### Results for point defects in crystals that contain magnesium: change in volume per atom and distance to the site's neighbours

The following table holds calculated change in volume per atom and distance to the site's neighbours for 8 point defects in crystals that contain magnesium. The calculations used SevenNet-l3i5 and were run in SevenNet 0.13.0.

| crystal | crystal structure | defect | change in volume (%) | mean distance to neighbours (Å) |
|---|---|---|---|---|
| MgO | R-3m | 12.5% F | 15.262 | 2.3970 |
| MgCd3S4 | Amm2 | 16.7% In | 0.552 | 2.5322 |
| Mg3Zn5O8 | P3m1 | Ga-doped, cell of 48 atoms | 0.120 | 1.9034 |
| MgIn4CdO8 | F-43m | 6.25% H | 0.050 | 2.2258 |
| MgZnSn2O6 | R3 | Cu-doped, cell of 40 atoms | −0.036 | 2.0657 |
| MgZnO2 | R-3m | N-doped, −3% biaxial strain in the (0001) plane, cell of 28 atoms | −0.204 | 2.0803 |
| MgCdSe2 | P3m1 | 5.56% P | −0.327 | 2.4947 |
| BaMg2Zn2Si3 | P-4m2 | La-doped, cell of 32 atoms | −1.930 | 3.4025 |

No crystal here exceeds La-doped BaMg2Zn2Si3 in distance to the site's neighbours, and none falls below Ga-doped Mg3Zn5O8. In this table, the change in volume per atom and the distance to the site's neighbours are not related in any clear way. A mean distance to the site's neighbours of 2.1344 Å is found for the 5 crystals that contain oxygen, compared with 2.8098 Å for the rest.